Mean nearest-neighbour distance and surface energy: values for films that contain sodium

The table below gives the mean nearest-neighbour distance and surface energy of 6 films that contain sodium, all calculated with SevenNet-l3i5+D3(BJ) in SevenNet.

| crystal | crystal structure | film | mean nearest-neighbour distance (Å) | surface energy (J/m²) |
|---|---|---|---|---|
| Na3Bi(110) | Fm-3m | 16.1 Å | 3.18 | 0.4 |
| Na3Ag2Cl5(100) | C2/m | 22.9 Å | 2.68 | 0.6 |
| Na2MgPb(10-10) | P6_3/mmc | 13.4 Å | 3.07 | 0.6 |
| NaZnP(100) | P4/nmm | 8.0 Å | 2.56 | 0.7 |
| NaF(110) | rock salt | 16.4 Å | 2.28 | 0.9 |
| CsNa2BO3(100) | Pmmn | 8.8 Å | 1.88 | 0.9 |

The surface energy and the mean nearest-neighbour distance broadly move in opposite directions: where the former is higher, the latter is usually smaller. Of the crystals listed, Na3Bi(110) has the largest mean nearest-neighbour distance, at 3.18 Å, and CsNa2BO3(100) the smallest, at 1.88 Å.